### Calculated maximum zone-centre phonon frequency without LO shift and formation energy of crystals that contain potassium

For 13 crystals that contain potassium we compute the maximum zone-centre phonon frequency without LO shift and formation energy with PBEsol, using VASP 6.6.1, and collect the results in the table below. The mean atomic mass does not come from the calculations. It follows directly from the formula.

| crystal | max. phonon at Γ, no LO shift (cm⁻¹) | formation energy (eV/atom) | mean atomic mass (u) |
|---|---|---|---|
| KLaS2 (R-3m) | 238.11 | −1.92 | 60.5 |
| K5NaSe3 (P-62m) | 241.48 | −0.91 | 50.6 |
| K2PtCl4 (P4/mmm) | 334.90 | −1.38 | 59.3 |
| KSbO2 (R-3m) | 382.73 | −1.28 | 48.2 |
| KLiS2 (P6_3/mmc) | 423.30 | −0.79 | 27.5 |
| KCoO2 (R-3m) | 565.42 | −1.26 | 32.5 |
| KBi4IO6 (P6/mmm) | 658.36 | −1.16 | 91.5 |
| K2TeO3 (P-3) | 745.38 | −1.56 | 42.3 |
| CsKNb2O6 (P4/mmm) | 773.53 | −2.52 | 45.4 |
| K2TaSbO6 (P4/mmm) | 816.32 | −2.20 | 47.7 |
| KCaZrTaO6 (F-43m) | 905.46 | −3.03 | 44.7 |
| KClO3 (Pnma) | 958.67 | −0.85 | 24.5 |
| KSrH3 (cubic perovskite) | 1279.22 | 0.03 | 25.9 |

A higher mean atomic mass tends to go with a lower maximum zone-centre phonon frequency without LO shift in this table. One exception concerns K2TaSbO6 and KLiS2: K2TaSbO6 has the higher mean atomic mass, 47.7 u compared with 27.5 u, but its maximum zone-centre phonon frequency without LO shift, 816.32 cm⁻¹, is higher than the 423.30 cm⁻¹ of KLiS2. A comparison of KBi4IO6 with K5NaSe3 gives one more exception. The mean atomic mass is higher for KBi4IO6 (91.5 u) than for K5NaSe3 (50.6 u), but the maximum zone-centre phonon frequency without LO shift is higher for KBi4IO6 (658.36 cm⁻¹) than for K5NaSe3 (241.48 cm⁻¹). Among these crystals, KSrH3 has the highest maximum zone-centre phonon frequency without LO shift, 1279.22 cm⁻¹, and KLaS2 the lowest, 238.11 cm⁻¹.